Values of effective hole mass and band gap in crystals of three elements

What follows is a table of effective hole mass and band gap for 6 crystals of three elements, computed with PBEsol in VASP. Only the mean atomic mass is not a calculated value here. It is taken from the formula of each crystal.

| crystal | mean atomic mass (u) | hole mass (mₑ) | band gap (eV) |
|---|---|---|---|
| LiCuS (half-Heusler) | 34.2 | 0.441 | 0.966 |
| Mg3Te2Se (Immm) | 67.8 | 0.478 | 0.453 |
| K3AuGe4 (Pmmn) | 75.6 | 0.496 | 0.723 |
| Al3In5N8 (C2/m) | 47.9 | 0.681 | 1.163 |
| SrZrO3 (P6_3/mmc) | 45.4 | 1.596 | 3.346 |
| Na2CuCl3 (P-3m1) | 36.0 | 2.754 | 1.646 |

As a rough guide, the crystals whose band gap is larger are mostly also the ones whose effective hole mass is larger. The tendency does not hold for LiCuS and Mg3Te2Se. Although LiCuS has a larger band gap (0.966 eV against 0.453 eV), its effective hole mass (0.441 mₑ) is smaller than that of Mg3Te2Se (0.478 mₑ).